Calculated effective hole mass, band gap and effective electron mass, crystals that contain nitrogen

The table lists effective hole mass, band gap and effective electron mass for 6 crystals that contain nitrogen. We compute all values with WC in ABINIT. Before these calculations, another method, PBEsol, relaxes the crystal structures. Measured band gaps are usually larger than those calculated with WC.

| crystal | structure | hole mass (mₑ) | band gap (eV) | electron mass (mₑ) |
|---|---|---|---|---|
| ScAlN2 | R-3m | 0.5 | 0.702 | 0.4 |
| Y2ScGaN4 | P4mm | 0.4 | 0.297 | 0.2 |
| Mg3H3N | Pm-3m | 1.3 | 3.153 | 0.5 |
| MgSiN2 | I-42d | 1.4 | 3.404 | 0.4 |
| Zr2SN2 | P-3m1 | 0.4 | 0.541 | 0.4 |
| Y2ScInN4 | P4mm | 0.4 | 0.350 | 0.2 |

The band gap and the effective hole mass tend to rise together here: a larger band gap usually comes with a larger effective hole mass.